Point defects in crystals that contain bromine: calculated maximum shift of a host atom, defect formation energy and gap between filled and empty levels

The following table gives maximum shift of a host atom, defect formation energy and gap between filled and empty levels for 15 point defects in crystals that contain bromine. The values were obtained with PBE, as implemented in VASP 6.6.1.

```
crystal      crystal structure                                                                                       defect  max. shift of a host atom (Å)  defect formation energy (eV)  gap between filled and empty levels (eV)
Na2Ag2BrCl3               Pmm2  Na-on-Ag antisite (next to 6 Cl), +2.4% biaxial strain in the (001) plane, cell of 32 atoms                          0.076                        -2.779                                       2.3
Li2BrCl                   R-3m                                                          Cl-on-Br antisite, cell of 28 atoms                          0.108                        -0.462                                       5.1
K3BrCl2                  P-3m1                                                          Cl-on-Br antisite, cell of 36 atoms                          0.078                        -0.309                                       4.5
CsRbK2I2Br2              I-4m2                                    Cs-on-K antisite (next to 2 Br and 4 I), cell of 32 atoms                          0.173                        -0.070                                       3.8
CsKBr2                    R-3m                                                           Cs-on-K antisite, cell of 28 atoms                          0.175                        -0.035                                       4.3
Ti2BrN2Cl                    –                                                   Br-on-Cl antisite, sheet, cell of 24 atoms                          0.030                         0.359                                       0.6
Cu6As2P3Br3                 R3                                            Br-on-As antisite (site 2 of 2), cell of 28 atoms                          0.903                         0.592                                       0.0
KNaBr2F8                  I422                                                            Br interstitial, cell of 25 atoms                          1.351                         1.389                                       0.6
NaAg3Br2Cl2               P4mm                                         Cl vacancy (next to 5 Ag and 1 Na), cell of 31 atoms                          1.160                         2.033                                       0.0
Ag4Br3Cl                 Pm-3m                                                                 Cl vacancy, cell of 31 atoms                          0.335                         2.495                                       0.0
BeBr2                   P3_121                                                            Br interstitial, cell of 28 atoms                          1.112                         2.888                                       0.6
CaMgAsBr                  Pmm2                                                                 As vacancy, cell of 31 atoms                          0.373                         2.889                                       0.2
Na3GdBr6                    R3                                                   Na vacancy (site 2 of 3), cell of 29 atoms                          0.179                         4.234                                       0.0
Mg2SnBr6                     –                                                          Mg vacancy, sheet, cell of 26 atoms                          0.589                         4.395                                       0.7
NaBr                      R-3m                   Na interstitial, +1.5% biaxial strain in the (111) plane, cell of 33 atoms                          0.516                         5.190                                       0.0
```

- As a tendency, the defect formation energy is lower for the crystals with a larger gap between filled and empty levels.
- The Mg vacancy in Mg2SnBr6 and the Br-on-As antisite in Cu6As2P3Br3 run against this tendency. The gap between filled and empty levels is 0.7 eV for the Mg vacancy in Mg2SnBr6 and 0.0 eV for the Br-on-As antisite in Cu6As2P3Br3, but the defect formation energy of the Mg vacancy in Mg2SnBr6, 4.395 eV, is higher than that of the Br-on-As antisite in Cu6As2P3Br3, 0.592 eV.
- Of the crystals in the table, 6 contain chlorine. Their mean defect formation energy is 0.223 eV, while the others average 2.386 eV.

Defect energies are for neutral defects, with atoms exchanged against the pure elements.